# Crystals of space group C2/c that contain boron: calculated band gap and formation energy

The table below lists the band gap and formation energy of 6 crystals of space group C2/c that contain boron, all of which were calculated with PBEsol in Quantum ESPRESSO.

| crystal | band gap (eV) | formation energy (eV/atom) |
|---|---|---|
| NaMgBO3 | 3.692 | −2.46 |
| NaCaBO3 | 3.103 | −2.59 |
| NaZnBO3 | 2.995 | −1.94 |
| NaCdBO3 | 2.026 | −1.83 |
| Fe4B3 | 0.000 | −0.39 |
| Co4B3 | 0.000 | −0.31 |

The calculated formation energy reaches its largest value for Co4B3, namely −0.31 eV/atom, and its smallest for NaCaBO3, namely −2.59 eV/atom. A general tendency emerges from the data, in that a smaller band gap is usually found in crystals with a higher formation energy. One pair that departs from this trend is NaMgBO3 and NaCaBO3. Although the formation energy of NaMgBO3 is higher (−2.46 eV/atom compared with −2.59 eV/atom), its band gap of 3.692 eV is larger than the 3.103 eV found for NaCaBO3.

It should be kept in mind that such calculations cannot tell whether each of these crystals can be made, and several are known only on paper.